In this section we compare 7 crystals that contain antimony. With PBE+U in VASP 6.6.1, we calculate their net spin moment per atom and volume per atom, which the table lists. The formula of each crystal fixes its mean atomic mass, so this column is not a result of the calculations.

<table>
<tr><th>crystal</th><th>structure</th><th>net moment per atom (μB)</th><th>mean atomic mass (u)</th><th>volume per atom (Å³)</th></tr>
<tr><td>LiEu4Sb2</td><td>I-42d</td><td>4.14</td><td>123</td><td>35.46</td></tr>
<tr><td>Gd2Mn3Sb4S12</td><td>Cm</td><td>0.43</td><td>64</td><td>21.95</td></tr>
<tr><td>Ti2Mn2Sb2O11</td><td>C2/m</td><td>0.35</td><td>37</td><td>12.05</td></tr>
<tr><td>Cr3SbF12</td><td>Im-3m</td><td>0.19</td><td>32</td><td>16.27</td></tr>
<tr><td>FeNi2SbO6</td><td>P2_1/c</td><td>0.10</td><td>39</td><td>10.66</td></tr>
<tr><td>Cr2Ga2Sb2O9</td><td>Pbam</td><td>0.00</td><td>42</td><td>13.44</td></tr>
<tr><td>Ni4B3SbO10</td><td>Cm</td><td>0.00</td><td>30</td><td>10.37</td></tr>
</table>

The largest volume per atom we find is that of LiEu4Sb2, 35.46 Å³, and the smallest volume per atom is that of Ni4B3SbO10, 10.37 Å³. The net spin moment per atom and the volume per atom mostly rise together: a larger net spin moment per atom usually comes with a larger volume per atom. The trend breaks for FeNi2SbO6 and Cr2Ga2Sb2O9. Although the net spin moment per atom of FeNi2SbO6 is larger (0.10 μB, compared with 0.00 μB for Cr2Ga2Sb2O9), the volume per atom of FeNi2SbO6 is smaller (10.66 Å³, compared with 13.44 Å³). The mean volume per atom is 11.63 Å³ for the 4 crystals that contain oxygen, compared with 24.56 Å³ for the rest of the table.